This table covers 10 films that contain phosphorus. It shows band gap and electron affinity. Each value is a PBEsol result from GPAW 26.7.0. Structure relaxation was done separately, with PBE.

```
crystal         crystal structure                   film  band gap (eV)  electron affinity (eV)
GaP(11-20)                      –  8 Å, P at the surface            1.7                     3.9
AlGaSbP(11-20)                R3m                  4.1 Å            1.6                     3.8
AlGa4P5(100)                  I-4                 17.4 Å            1.1                     3.5
In3SbAsP(100)                Imm2                  4.4 Å            1.0                     3.7
InP(110)              zinc blende                 10.5 Å            1.0                     4.2
Ga2PN(11-20)                    –  8 Å, N at the surface            0.9                     4.3
AlGaPN(11-20)                 R3m                  5.3 Å            0.6                     4.7
GaAlP2(100)                 P-4m2                  5.8 Å            0.5                     5.1
Al2GaAsP2(010)               Imm2                  5.9 Å            0.3                     5.0
Ga3Sb2P(010)                 Imm2                 12.7 Å            0.2                     4.3
```

Band gap spans from 0.2 eV for Ga3Sb2P(010) to 1.7 eV for GaP(11-20). So GaP(11-20) has the largest band gap and Ga3Sb2P(010) the smallest band gap. Crystals with a larger band gap mostly have a smaller electron affinity. The trend is not strict. One exception is GaP(11-20) compared with AlGa4P5(100). The band gap of GaP(11-20) is larger (1.7 eV against 1.1 eV). Its electron affinity, 3.9 eV, is still larger than the 3.5 eV of AlGa4P5(100).